Point defects in crystals that contain sodium: defect formation energy and density of states near the Fermi level

The table lists the defect formation energy and density of states near the Fermi level of 13 point defects in crystals that contain sodium, calculated with r2SCAN in VASP.

| crystal | crystal structure | defect | defect formation energy (eV) | DOS within 0.4 eV of the Fermi level (states/eV per atom) |
|---|---|---|---|---|
| NaLaNi4Si2 | P-6m2 | Na interstitial, cell of 33 atoms | 0.2 | 0.591 |
| NaTiO2 | R3m | Na vacancy, cell of 27 atoms | 0.1 | 0.441 |
| NaTi2O4 | spinel | Na vacancy, cell of 27 atoms | 1.8 | 0.315 |
| NaPt3B | P6/mmm | H interstitial, cell of 31 atoms | 0.2 | 0.264 |
| NaCu2 | cubic Laves | Cu vacancy, cell of 47 atoms | 0.8 | 0.262 |
| NaAu2 | cubic Laves | Na-on-Au antisite, cell of 24 atoms | -0.2 | 0.248 |
| NaCu4S4 | P-3m1 | S-on-Cu antisite (3-fold site), cell of 36 atoms | 2.3 | 0.227 |
| Ba2NaTa3O9 | P-3m1 | Ta interstitial, cell of 31 atoms | 6.9 | 0.222 |
| Na3InO2 | Pmmm | In vacancy, cell of 23 atoms | 0.7 | 0.205 |
| Na2CdPb | F-43m | Pb-on-Cd antisite, cell of 32 atoms | 0.4 | 0.199 |
| NaAlSi | P4/nmm | Na vacancy, cell of 23 atoms | 1.2 | 0.181 |
| Na2H | CdI2 type | H interstitial, cell of 28 atoms | -0.1 | 0.164 |
| Na2TaZnO4 | P-6m2 | Na-on-Zn antisite, cell of 32 atoms | -1.8 | 0.096 |

The defect formation energy and the density of states near the Fermi level show no clear relation in this table. At 6.9 eV, the defect formation energy of the Ta interstitial in Ba2NaTa3O9 is the highest in the set. That of the Na-on-Zn antisite in Na2TaZnO4, -1.8 eV, is the lowest. Only neutral defects are treated, and atoms removed or added are taken from or given to the pure elements.